This table covers 14 films with (010) faces. For each crystal it gives surface energy and density of states near the Fermi level, as calculated with PBE in Quantum ESPRESSO 7.5.

| crystal | crystal structure | film | surface energy (J/m²) | DOS within 0.2 eV of the Fermi level (states/eV per atom) |
|---|---|---|---|---|
| W4Mo(010) | Fmmm | 6.8 Å | 3.241 | 0.9 |
| W2Mo(010) | Fmmm | 6.8 Å | 3.193 | 0.9 |
| ZrTiW2C4(010) | C2/m | 4.7 Å | 2.980 | 0.5 |
| TaNbCN(010) | Cm | 4.5 Å | 2.796 | 0.7 |
| MnRuP2(010) | Pmc2_1 | 18.3 Å | 2.311 | 0.6 |
| Zr2HfTiN2(010) | Amm2 | 3.8 Å | 2.136 | 1.0 |
| NbV(010) | Cmmm | 13.9 Å | 2.068 | 1.4 |
| NiPtSi2(010) | Pmn2_1 | 16.2 Å | 1.754 | 0.4 |
| Hf3CN2(010) | Immm | 9.1 Å | 1.533 | 0.2 |
| TiNb2C3(010) | Immm | 6.7 Å | 1.438 | 0.3 |
| RbRu2Ge2(010) | Fddd | 10.6 Å | 1.141 | 0.6 |
| PtOsO4(010) | Cmmm | 9.7 Å | 0.850 | 0.8 |
| Ba3Al2Si2(010) | Immm | 5.1 Å | 0.587 | 1.0 |
| TiVO4(010) | Cmmm | 13.2 Å | 0.216 | 0.4 |

In this table the density of states near the Fermi level and the surface energy show no clear relation. In the table, 4 crystals contain carbon. Their mean density of states near the Fermi level is 0.4 states/eV per atom, against 0.8 states/eV per atom for the rest.